For 7 crystals that contain hafnium I computed the minimum optical phonon frequency and density with LDA in SIESTA 5.4.2. The table gives the results.

| crystal | structure | min. optical phonon at Γ (cm⁻¹) | density (g/cm³) |
|---|---|---|---|
| ZrHfSe4 | P-3m1 | 29 | 6.8 |
| ZrHfSe2S2 | P-3m1 | 33 | 6.1 |
| ZrHf2Se6 | P-31m | 60 | 7.3 |
| Hf2SiGeO8 | I-4m2 | 95 | 7.4 |
| HfCo2Si2 | I4/mmm | 147 | 9.2 |
| HfIrSb | half-Heusler | 168 | 13.5 |
| HfMnIrGe | F-43m | 175 | 14.6 |

HfMnIrGe has the highest density in the table (14.6 g/cm³), and ZrHfSe2S2 has the lowest density (6.1 g/cm³). The density and the minimum optical phonon frequency tend to go together: a higher density mostly comes with a higher minimum optical phonon frequency. One exception is ZrHfSe4: its density is higher than that of ZrHfSe2S2 (6.8 g/cm³ against 6.1 g/cm³), yet its minimum optical phonon frequency is lower (29 cm⁻¹ against 33 cm⁻¹). Taking the 3 crystals that contain selenium separately, I get a mean density of 6.7 g/cm³. The other crystals average 11.2 g/cm³.